### Density, minimum optical phonon frequency and lattice parameter a of crystals of space group P3m1

For 7 crystals of space group P3m1, the table gives the density, minimum optical phonon frequency and lattice parameter a. These are calculated values, obtained with RPBE in GPAW.

<table>
<tr><th>crystal</th><th>density (g/cm³)</th><th>min. optical phonon at Γ (cm⁻¹)</th><th>a (Å)</th></tr>
<tr><td>Al2PN</td><td>2.628</td><td>149.2</td><td>3.5194</td></tr>
<tr><td>AlBP2</td><td>2.510</td><td>132.7</td><td>3.5483</td></tr>
<tr><td>YInN2</td><td>5.510</td><td>99.4</td><td>3.7493</td></tr>
<tr><td>GaAlP2</td><td>3.052</td><td>92.8</td><td>3.9290</td></tr>
<tr><td>AlInP2</td><td>3.520</td><td>79.2</td><td>4.0697</td></tr>
<tr><td>Al3As2P</td><td>3.130</td><td>69.8</td><td>4.0298</td></tr>
<tr><td>In2SbP</td><td>4.957</td><td>38.8</td><td>4.4758</td></tr>
</table>

Crystals with a higher minimum optical phonon frequency mostly have a smaller lattice parameter a. One exception: AlInP2 has a higher minimum optical phonon frequency than Al3As2P (79.2 cm⁻¹ against 69.8 cm⁻¹), while its lattice parameter a is larger (4.0697 Å against 4.0298 Å). The minimum optical phonon frequency is highest for Al2PN, at 149.2 cm⁻¹, and lowest for In2SbP, at 38.8 cm⁻¹.